Table of crystals with the spinel structure with their net spin moments per atom

For 15 crystals with the spinel structure, the table gives the net spin moments per atom that PBE calculations in CP2K 2026.2 yield. The crystal structures come from an earlier relaxation with PBEsol. We take the mean atomic mass from the chemical formula. No calculation is needed for it.

```
crystal   net moment per atom (μB)  mean atomic mass (u)
AlFe2O4                       1.29                 28.95
GeFe2O4                       1.14                 35.47
Mn2ZnSe4                      1.12                 70.16
ZnCr2Se4                      0.86                 69.32
Ga2FeO4                       0.58                 37.04
Mn2FeO4                       0.57                 32.82
GeNi2O4                       0.57                 36.29
Fe2GeN4                       0.57                 34.34
CoRh2O4                       0.43                 46.96
CuRh2O4                       0.14                 47.62
AlRu2O4                       0.14                 41.87
Al2CuO4                       0.00                 25.93
CoNi2O4                       0.00                 34.33
CrRh2O4                       0.00                 45.97
Al2CoO4                       0.00                 25.27
```

Crystals that contain iron, 5 in this table, reach a mean net spin moment per atom of 0.83 μB, while the others average 0.33 μB. The mean atomic mass does not follow the net spin moment per atom in any clear way here.